## Results for films that contain tin: electron affinity, band gap and ionisation energy

PBEsol calculations in PySCF 2.15.1 gave the electron affinity, band gap and ionisation energy listed here for 8 films that contain tin. The crystal structures had been relaxed with PBE beforehand.

```
crystal             crystal structure              film  electron affinity (eV)  band gap (eV)  ionisation energy (eV)
SnPb2TeS2(11-20)                 P3m1             4.3 Å                   3.247           1.29                    4.53
Si3Sn(11-20)                      R3m   6.1 Å, H-capped                   3.289           1.41                    4.70
SiSn(10-10)                  wurtzite  11.1 Å, H-capped                   3.552           0.75                    4.31
GeSn2Te2Se(11-20)                P3m1             8.7 Å                   4.052           0.70                    4.75
Sn2Pb3Se3S2(11-20)               R-3m             6.4 Å                   4.103           0.24                    4.35
SnS(010)                         Pnma             6.0 Å                   4.354           0.90                    5.25
BaAg2SnSe4(001)                  I222            12.9 Å                   4.392           0.49                    4.88
TiSnS4(110)                      Imma            10.2 Å                   5.410           0.79                    6.20
```

On the whole, a larger electron affinity went with a higher ionisation energy in this table. The comparison of SiSn(10-10) with SnPb2TeS2(11-20) ran the other way. With 3.552 eV against 3.247 eV, SiSn(10-10) had the larger electron affinity, yet its ionisation energy of 4.31 eV was lower than the 4.53 eV of SnPb2TeS2(11-20).